### Table of density of states near the Fermi level and Fermi velocity for elemental crystals

The table lists density of states near the Fermi level and Fermi velocity for 14 elemental crystals. All values were calculated at the revPBE level with FLEUR. Before the property calculations, each structure was relaxed with PBE.

| crystal | DOS within 0.2 eV of the Fermi level (states/eV per atom) | mean Fermi velocity (×10⁵ m/s) |
|---|---|---|
| Os (hcp) | 0.6 | 7.73 |
| V (bcc) | 1.8 | 3.91 |
| Bi (P4/nmm) | 0.6 | 12.91 |
| Mo (bcc) | 0.6 | 7.83 |
| Ag (hcp) | 0.3 | 13.23 |
| W (fcc) | 1.3 | 4.64 |
| Au (bcc) | 0.3 | 13.76 |
| Ru (bcc) | 2.0 | 3.53 |
| Nb (hcp) | 1.4 | 4.60 |
| Cu (fcc) | 0.3 | 10.76 |
| Nb (bcc) | 1.5 | 5.54 |
| Zr (hcp) | 1.0 | 2.94 |
| Ti (fcc) | 1.7 | 3.34 |
| Ir (fcc) | 1.0 | 7.57 |

In most cases, the higher the Fermi velocity, the lower the density of states near the Fermi level. Nb (bcc) and Zr do not follow this tendency. The Fermi velocity of Nb (bcc) is higher (5.54 ×10⁵ m/s vs. 2.94 ×10⁵ m/s), yet its density of states near the Fermi level is higher than that of Zr (1.5 states/eV per atom vs. 1.0 states/eV per atom). Fermi velocity ranges from 2.94 ×10⁵ m/s for Zr to 13.76 ×10⁵ m/s for Au.